# Calculated degree of spin polarisation near the Fermi level and net spin moment per atom for crystals that contain chromium

SIESTA was used with PBE to calculate degree of spin polarisation near the Fermi level and net spin moment per atom. The calculations cover 10 crystals that contain chromium. The table below gives the results. PBEsol was used for an earlier relaxation of the crystal structures. The chemical formula alone gives the mean atomic mass. It is listed for reference, not as a calculated result.

| crystal | degree of spin polarisation (%) | mean atomic mass (u) | net moment per atom (μB) |
|---|---|---|---|
| CrFeIr4Ge2 (R-3m) | 9.4 | 128 | 0.9 |
| TiCrN2 (P4/mmm) | 11.1 | 32 | 0.6 |
| Hf4CrCN4 (R3m) | 11.3 | 83 | 0.2 |
| Nb2CrCN2 (Immm) | 18.0 | 46 | 0.4 |
| Ta2MnCrW2 (C2/m) | 26.1 | 139 | 0.2 |
| CrFeCu4Ge2 (R-3m) | 32.8 | 63 | 0.8 |
| Hf3CrN4 (C2/m) | 51.2 | 80 | 0.1 |
| Cr2MoN3 (P-3m1) | 52.9 | 40 | 0.9 |
| MnCrO4 (Cmmm) | 70.2 | 28 | 0.2 |
| CrSb2 (Pnnm) | 75.7 | 99 | 0.7 |

The mean atomic mass does not follow the degree of spin polarisation near the Fermi level in any clear way here. The degree of spin polarisation near the Fermi level ranges from 9.4 % for CrFeIr4Ge2 to 75.7 % for CrSb2.